The table lists density, density of states near the Fermi level and volume per atom for 12 crystals that contain hafnium, calculated with r2SCAN in the unnamed code. Mean atomic mass needs no calculation. The formula fixes it.

| crystal | mean atomic mass (u) | density (g/cm³) | DOS within 0.2 eV of the Fermi level (states/eV per atom) | volume per atom (Å³) |
|---|---|---|---|---|
| HfOs (CsCl type) | 184.36 | 17.922 | 0.145 | 17.082 |
| Hf3CdN4 (Pm-3m) | 87.99 | 12.226 | 0.157 | 11.951 |
| HfTaC2 (R-3m) | 95.87 | 13.578 | 0.265 | 11.724 |
| ZrHfN2 (P4/nmm) | 74.43 | 10.450 | 0.297 | 11.828 |
| HfInCu2 (Heusler) | 105.10 | 10.910 | 0.302 | 15.996 |
| Zr2HfNbN4 (P-6m2) | 63.73 | 9.153 | 0.352 | 11.563 |
| Hf2PC (R3m) | 99.99 | 8.563 | 0.459 | 19.390 |
| HfTi2RuN4 (P4mm) | 53.92 | 8.769 | 0.500 | 10.210 |
| HfTi3Si4 (Pmmm) | 54.30 | 5.945 | 0.501 | 15.169 |
| Hf3Nb3C4 (P3m1) | 86.22 | 10.033 | 0.596 | 14.271 |
| HfAlC2 (P-6m2) | 57.37 | 7.165 | 0.610 | 13.297 |
| HfNb (Cm) | 135.70 | 11.222 | 1.292 | 20.080 |

HfNb has the largest volume per atom in the table, 20.080 Å³, and HfTi2RuN4 the smallest, 10.210 Å³. The mean atomic mass and the volume per atom tend to increase together across the table. HfTaC2 and HfTi3Si4 go against this: HfTaC2 has the higher mean atomic mass (95.87 u against 54.30 u), yet its volume per atom is smaller, 11.724 Å³ against 15.169 Å³.